This table collects calculated density and volume per atom for 11 crystals of two elements. The method throughout is vdW-DF2, and the program is VASP. The mean atomic mass needs no calculation of this kind, since it is fixed by the formula of each crystal.

```
crystal,structure,density (g/cm³),volume per atom (Å³),mean atomic mass (u)
WC,WC type,14.58,11.15,97.93
BaO,rock salt,5.49,23.19,76.66
CaNi2,cubic Laves,5.27,16.53,52.49
SnO2,rutile,6.31,13.22,50.24
ZnS,wurtzite,3.74,21.63,48.72
Cu2O,Pn-3m,5.52,14.36,47.70
GaF,zinc blende,3.09,23.81,44.36
CaCl2,rutile,2.08,29.59,36.99
ScAl3,Cu3Au type,2.95,17.71,31.48
ScF3,ReO3 type,2.45,17.25,25.49
Al2O3,R-3c,3.76,9.01,20.39
```

The highest density in the table belongs to WC (14.58 g/cm³). The lowest density belongs to CaCl2 (2.08 g/cm³). As a rule, crystals with a higher mean atomic mass also have a higher density, though the tendency is not strict. CaCl2 and Al2O3 show an exception. The mean atomic mass is higher for CaCl2 (36.99 u, against 20.39 u for Al2O3), yet the density of CaCl2 is lower: 2.08 g/cm³ against 3.76 g/cm³. Although the atoms of CaCl2 are heavier than those of Al2O3, CaCl2 has the lower density. This is because its volume per atom is larger, 29.59 Å³ compared with 9.01 Å³, which more than makes up for the heavier atoms. BaO and SnO2 likewise go against the tendency. Of the two, BaO has the higher mean atomic mass (76.66 u, compared with 50.24 u for SnO2), and still its density of 5.49 g/cm³ is lower than the 6.31 g/cm³ of SnO2. For BaO, the heavier atoms would by themselves give a higher density than for SnO2. Its atoms, however, take up more room (23.19 Å³ per atom against 13.22 Å³), and this is what makes BaO the less dense of the two.